## Maximum shift of a host atom and defect formation energy computed for point defects in crystals that contain cobalt

The table lists the maximum shift of a host atom and defect formation energy of 13 point defects in crystals that contain cobalt, as calculated with MACE-MPA-0 in MACE.

| crystal | crystal structure | defect | max. shift of a host atom (Å) | defect formation energy (eV) |
|---|---|---|---|---|
| CoNi | R-3m | Co vacancy, cell of 31 atoms | 0.025 | 1.645 |
| Co3NiSi8 | I4/mmm | Ni-on-Co antisite (site 1 of 2), cell of 24 atoms | 0.034 | 0.342 |
| ZnCo2S4 | spinel | Zn vacancy, cell of 27 atoms | 0.035 | 1.647 |
| CoCuPt2 | Pmmm | Cu vacancy, cell of 31 atoms | 0.040 | 1.225 |
| Al2CoAg | P4/mmm | Co-on-Ag antisite, −2.4% biaxial strain in the (001) plane, cell of 32 atoms | 0.076 | −0.132 |
| CoNiPt2 | Cmmm | Pt vacancy (site 1 of 2), cell of 31 atoms | 0.079 | 1.816 |
| NbCo4W | F-43m | W-on-Nb antisite, cell of 24 atoms | 0.080 | 0.483 |
| CoSi2 | fluorite | H interstitial, cell of 25 atoms | 0.130 | 1.024 |
| Al5Co2 | P6_3/mmc | Al-on-Co antisite (6-fold site), cell of 28 atoms | 0.133 | 3.959 |
| AlCo | P2_13 | Al-on-Co antisite, cell of 32 atoms | 0.152 | −0.785 |
| Al2Co | CdI2 type | Al-on-Co antisite, cell of 27 atoms | 0.179 | −0.123 |
| VCoSi | half-Heusler | Co vacancy, cell of 23 atoms | 0.233 | 1.926 |
| YCo3B2 | P6/mmm | Y vacancy, cell of 35 atoms | 0.285 | 3.061 |

The Y vacancy in YCo3B2 has the largest maximum shift of a host atom of the table, 0.285 Å, and the Co vacancy in CoNi the smallest, 0.025 Å. For these crystals, the defect formation energy shows no clear dependence on the maximum shift of a host atom. The mean maximum shift of a host atom is 0.046 Å for the 3 crystals that contain nickel and 0.134 Å for all others in the table. With atoms exchanged with the pure elements as reference, the energies of the neutral defects are given.